Calculated density, elastic constant C11 and elastic constant C12 for crystals of space group P-4m2

Below are the density, elastic constant C11 and elastic constant C12 of 19 crystals of space group P-4m2, each calculated with MACE-MPA-0 using MACE 0.3.16.

```
crystal      density (g/cm³)  C11 (GPa)  C12 (GPa)
Nb2Co3Pt3               13.8     365.67      209.8
TiCo3Pt3Mo              13.6     366.46      193.1
Mn2Co3Pt3               13.4     277.77      171.8
TiIr2Mo5                12.5     386.72      145.7
LiMg2In2Ir3             10.9     222.85       45.7
Fe3Co2Pd7               10.1     239.87      146.0
NiPd2RuGe2               9.7     164.19      144.9
Mn2Co3Ni3                8.4     258.43      129.9
Mn2Ni3Cu3                8.2     204.76      126.3
Mn2CoCuSb2               7.4     157.24       53.1
MgHgO2                   7.1     144.95       49.1
AlInBi2                  6.4      51.83       19.6
CdHgTeS                  6.2      60.57       20.2
La2MoSbS2                6.2     107.02       83.3
ZrHfSn2O8                6.1     258.47       98.6
ZnCdO2                   6.0     163.06       63.4
Al2Ga3InN6               5.3     314.92       36.0
TiNbS4                   4.1     128.16      116.5
Ca4Te3Se                 3.4      20.42       62.2
```

Where the elastic constant C12 is higher, the density is usually higher too. I note an exception in TiNbS4 and LiMg2In2Ir3. The elastic constant C12 is 116.5 GPa for TiNbS4 and 45.7 GPa for LiMg2In2Ir3, and the density is 4.1 g/cm³ and 10.9 g/cm³, so the density of TiNbS4 is lower.

The tendency also fails for Ca4Te3Se and AlInBi2. I get 62.2 GPa and 19.6 GPa for the elastic constant C12, so Ca4Te3Se has the higher elastic constant C12, but I get 3.4 g/cm³ and 6.4 g/cm³ for the density, so its density is lower. The crystals that contain platinum, 3 in number, average 13.6 g/cm³ in density, while the rest average 7.4 g/cm³. Of all entries, Nb2Co3Pt3 shows the highest density, 13.8 g/cm³. At the other end is Ca4Te3Se, with 3.4 g/cm³.